### Distance to the site's neighbours and change in volume per atom in a set of tin-doped crystals

In this example we look at 10 tin-doped crystals. For each of them the table gives the distance to the site's neighbours and change in volume per atom, all calculated with SevenNet-0+D3(BJ) using SevenNet 0.13.0.

```
crystal,crystal structure,defect,mean distance to neighbours (Å),change in volume (%)
CaMg2As2,P-3m1,"Sn-doped, cell of 30 atoms",2.93,1.74
Ga4Se3S,P3m1,"Sn-doped, cell of 32 atoms",2.62,0.80
Ga4As3P,R3m,"Sn-doped, −0.5% biaxial strain in the (0001) plane, cell of 32 atoms",2.57,0.68
Y2O3,C2/m,"Sn-doped, cell of 30 atoms",2.46,0.49
MgZnO2,P-4m2,"Sn-doped, cell of 32 atoms",2.24,3.34
Pb3O4,Pbam,"Sn-doped, cell of 28 atoms",2.13,-1.58
LaSc2AlO6,R3,"Sn-doped, cell of 40 atoms",2.12,1.94
Al2GaInO6,R3,"Sn-doped, cell of 40 atoms",2.12,0.05
BaTiO3,Amm2,"Sn-doped, cell of 40 atoms",2.09,1.07
AlAgO2,R-3m,"Sn-doped, cell of 28 atoms",2.07,4.68
```

Of all the crystals listed, Sn-doped AlAgO2 has the largest change in volume per atom (4.68 %) and Sn-doped Pb3O4 the smallest (−1.58 %). For these crystals, the change in volume per atom varies without any clear link to the distance to the site's neighbours.